# Calculated mean nearest-neighbour distance and energy above the bulk of sheets that contain molybdenum

The table below gives the mean nearest-neighbour distance and energy above the bulk for 15 sheets that contain molybdenum, all of them calculated with PET-OMat-S+D3(BJ) in UPET.

| crystal | form | mean nearest-neighbour distance (Å) | energy above the bulk (J/m²) |
|---|---|---|---|
| Mo2TeSeS2 | single layer | 2.48 | 0.58 |
| WMoTeSe3 | single layer | 2.56 | 0.57 |
| MoSe2 | 2 layers | 2.53 | 0.56 |
| WMoSe4 | single layer | 2.53 | 0.55 |
| Mo3TeSeS4 | 2 layers | 2.44 | 0.54 |
| CdMoTeO6 | single layer | 1.87 | 0.54 |
| W2MoSe2S4 | single layer | 2.43 | 0.53 |
| WMoS4 | 3 layers | 2.40 | 0.53 |
| WMoTe2S2 | single layer | 2.51 | 0.52 |
| W2MoSeS5 | single layer | 2.42 | 0.51 |
| WMo2S6 | 2 layers | 2.40 | 0.51 |
| Mo3SeS5 | single layer | 2.41 | 0.50 |
| WMo3S8 | single layer | 2.40 | 0.49 |
| MoS2 | single layer | 2.40 | 0.48 |
| WMoO4 | single layer | 2.05 | 0.40 |

At 2.56 Å, the mean nearest-neighbour distance of WMoTeSe3 is the largest in the table. The smallest mean nearest-neighbour distance, 1.87 Å, belongs to CdMoTeO6. The energy above the bulk and the mean nearest-neighbour distance broadly go together in this table. A higher energy above the bulk usually comes with a larger mean nearest-neighbour distance. The trend breaks down for CdMoTeO6 relative to Mo3SeS5. Its energy above the bulk is higher, at 0.54 J/m² against 0.50 J/m², but its mean nearest-neighbour distance is smaller, at 1.87 Å against 2.41 Å.